### Exercise on sulfur-doped crystals that contain chlorine: maximum atomic spin moment and change in volume per atom

Using VASP at the PBEsol level, we computed the maximum atomic spin moment and change in volume per atom of 9 sulfur-doped crystals that contain chlorine. The table collects these results.

| crystal | crystal structure | defect | max. spin moment of an atom (μB) | change in volume (%) |
|---|---|---|---|---|
| Ba2PCl | R-3m | S-doped, cell of 28 atoms | 0.06 | -0.692 |
| Na3ClO | Pm-3m | S-doped, cell of 40 atoms | 0.13 | -0.227 |
| CsClO3 | R3m | S-doped, cell of 35 atoms | 0.21 | 0.218 |
| YClO | P4/nmm | S-doped, −1.5% biaxial strain in the (001) plane, cell of 24 atoms | 0.42 | 0.610 |
| Na2HCl | R-3m | S-doped, −0.8% biaxial strain in the (0001) plane, cell of 28 atoms | 0.42 | 0.767 |
| Cs2BrCl | P4/mmm | S-doped, cell of 32 atoms | 0.48 | 0.292 |
| K2BrCl | R-3m | S-doped, cell of 28 atoms | 0.49 | 0.555 |
| Cs2ReCl6 | Fm-3m | S-doped, cell of 36 atoms | 2.28 | -0.466 |
| Rb2AgMoCl6 | Fm-3m | S-doped, cell of 30 atoms | 2.38 | -0.562 |

Sorting the crystals by change in volume per atom does not bring any order into the maximum atomic spin moment. The change in volume per atom ranges from -0.692 % for S-doped Ba2PCl to 0.767 % for S-doped Na2HCl.